Calculations with PBEsol, carried out in GPAW, provided the substitution energy and maximum atomic spin moment of the 13 lead-doped crystals given in the table.

```
crystal,crystal structure,defect,substitution energy (eV),max. spin moment of an atom (μB)
NaBr,rock salt,"Pb-doped, cell of 32 atoms",3.824,0.165
VCu3Se4,P-43m,"Pb-doped, cell of 32 atoms",1.781,0.370
LaYO3,P3m1,"Pb-doped, cell of 30 atoms",7.025,0.184
ScAlIn2O6,R3,"Pb-doped, cell of 40 atoms",7.481,0.196
GaCo3SnS2,R-3m,"Pb-doped, cell of 28 atoms",0.710,0.102
Lu2O3,P-3m1,"Pb-doped, −1.5% biaxial strain in the (0001) plane, cell of 30 atoms",7.217,0.199
VOF,R-3m,"Pb-doped, cell of 24 atoms",2.456,1.817
V3Al,Pm-3n,"Pb-doped, cell of 32 atoms",1.069,0.000
TiAlCo4,F-43m,"Pb-doped, cell of 24 atoms",1.968,0.568
AlInO3,R32,"Pb-doped, cell of 40 atoms",2.760,0.200
MnAlFe2,Immm,"Pb-doped, +0.75% biaxial strain in the (100) plane, cell of 32 atoms",3.104,2.301
AlCoAg,P3m1,"Pb-doped, cell of 27 atoms",0.541,1.161
Al3InO6,R3,"Pb-doped, cell of 40 atoms",2.879,0.218
```

- Of the crystals listed, Pb-doped ScAlIn2O6 has the highest substitution energy (7.481 eV) and Pb-doped AlCoAg the lowest substitution energy (0.541 eV).
- A systematic dependence of the substitution energy on the maximum atomic spin moment cannot be identified from these data.
- Averaged over the 6 crystals that contain oxygen, the substitution energy is 4.970 eV. For the other crystals, the average is 1.857 eV.
- Comparable values of the maximum atomic spin moment are obtained for Pb-doped Lu2O3 and Pb-doped AlInO3 (0.199 μB and 0.200 μB). Their substitution energies, however, are clearly different: 7.217 eV for Pb-doped Lu2O3 and 2.760 eV for Pb-doped AlInO3.